# Table of maximum atomic spin moment, gap between filled and empty levels, distance to the site's neighbours and substitution energy for fluorine-doped crystals

We calculated the maximum atomic spin moment, gap between filled and empty levels, distance to the site's neighbours and substitution energy of 6 fluorine-doped crystals with PBEsol in VASP 6.6.1. The table collects the results.

```
crystal,crystal structure,defect,max. spin moment of an atom (μB),gap between filled and empty levels (eV),mean distance to neighbours (Å),substitution energy (eV)
YNbSi2O8,I-4,"F-doped, cell of 24 atoms",0.51,0.00,1.96,0.4
C,–,"F-doped, sheet, cell of 32 atoms",0.11,0.00,2.02,4.6
YScO3,R32,"F-doped, cell of 30 atoms",0.15,0.00,2.37,1.4
SiO2,I-42d,"F-doped, cell of 24 atoms",0.15,0.04,1.88,3.8
NaNO2,Imm2,"F-doped, cell of 32 atoms",0.46,0.86,1.89,-0.1
Li3PO4,Pmn2_1,"F-doped, cell of 32 atoms",0.28,1.10,1.80,2.0
```

F-doped SiO2 and F-doped NaNO2 have nearly the same distance to the site's neighbours (1.88 Å and 1.89 Å) but clearly different values of gap between filled and empty levels (0.04 eV and 0.86 eV). As a tendency, a smaller gap between filled and empty levels is found together with a larger distance to the site's neighbours. One exception is F-doped NaNO2, whose distance to the site's neighbours (1.89 Å) is larger than that of F-doped SiO2 (1.88 Å) while its gap between filled and empty levels (0.86 eV) is larger than that of F-doped SiO2 (0.04 eV).

The defects are neutral, and their energies refer to atoms exchanged with the pure elements.